**Crystals that contain lanthanum: Debye temperature and mean nearest-neighbour distance**

Calculated values of the Debye temperature and mean nearest-neighbour distance for 8 crystals that contain lanthanum are collected in the table. The calculations used AM05 in SIESTA 5.4.2.

| crystal | structure | elastic Debye temperature (K) | mean nearest-neighbour distance (Å) |
|---|---|---|---|
| La2O3 | P-3m1 | 359.05 | 2.43 |
| LiLaCdP2 | Pmmm | 337.59 | 2.62 |
| LaS | rock salt | 313.55 | 2.92 |
| KLaBrN | R3m | 247.90 | 2.79 |
| LiLaCdSb2 | Pmmm | 230.07 | 3.00 |
| SrLa | R-3m | 147.00 | 3.85 |
| SrLa | WC type | 144.79 | 3.88 |
| LiLa3 | Cu3Au type | 129.67 | 3.57 |

On the whole, the Debye temperature is lower where the mean nearest-neighbour distance is larger. Against this tendency, LaS has a larger mean nearest-neighbour distance than KLaBrN (2.92 Å against 2.79 Å) and still a higher Debye temperature (313.55 K against 247.90 K).